## Computed density of states near the Fermi level, degree of spin polarisation near the Fermi level and maximum atomic spin moment for crystals of space group I4/mmm

We calculated the density of states near the Fermi level, degree of spin polarisation near the Fermi level and maximum atomic spin moment of 6 crystals of space group I4/mmm with revPBE, using SIESTA, and list them in the following table. All calculations used structures relaxed beforehand with PBE. The listed mean atomic mass derives from composition alone, not from the calculations.

```
crystal   DOS within 0.2 eV of the Fermi level (states/eV per atom)  mean atomic mass (u)  degree of spin polarisation (%)  max. spin moment of an atom (μB)
Fe4Pd                                                           0.9                 65.96                             69.0                               2.9
Fe4Pt                                                           0.9                 83.69                             68.1                               2.9
Fe4Co                                                           1.1                 56.46                             53.0                               2.5
CaCo2P2                                                         0.5                 43.98                             25.7                               0.6
LaMn2Si2                                                        0.6                 60.99                             22.9                               2.0
Sr2RuO4                                                         0.5                 48.62                             10.6                               0.2
```

Across the table, a higher degree of spin polarisation near the Fermi level and a larger maximum atomic spin moment generally occur together. CaCo2P2 runs against this trend: its degree of spin polarisation near the Fermi level is higher than that of LaMn2Si2 (25.7 % against 22.9 %), yet its maximum atomic spin moment is smaller (0.6 μB against 2.0 μB). Fe4Pd has the highest degree of spin polarisation near the Fermi level (69.0 %) and Sr2RuO4 the lowest degree of spin polarisation near the Fermi level (10.6 %).